### Computed density and minimum direct gap for crystals that contain lead

The table lists the density and minimum direct gap of 8 crystals that contain lead, calculated with PBE in GPAW 26.7.0. Some of these crystals exist only on paper, and the calculations did not show whether all of them can be made.

```
crystal                    density (g/cm³)  minimum direct gap (eV)
Cs2Pb2I3Br3 (Pmmm)                     4.5                     1.39
Si5Ge6Pb (C2)                          4.6                     0.42
CsSnPbCl5 (Fmmm)                       4.1                     3.17
PbZrO3 (P4mm)                          7.7                     2.66
ScTaPb2O6 (Amm2)                       8.6                     2.89
CsPbF3 (Amm2)                          5.7                     3.03
CsPbF3 (cubic perovskite)              5.6                     2.87
PbF2 (fluorite)                        7.6                     4.49
```

In this set, the density did not follow the minimum direct gap in any recognisable pattern. The mean minimum direct gap was 3.46 eV for the 3 crystals that contain fluorine, against 2.11 eV for the rest.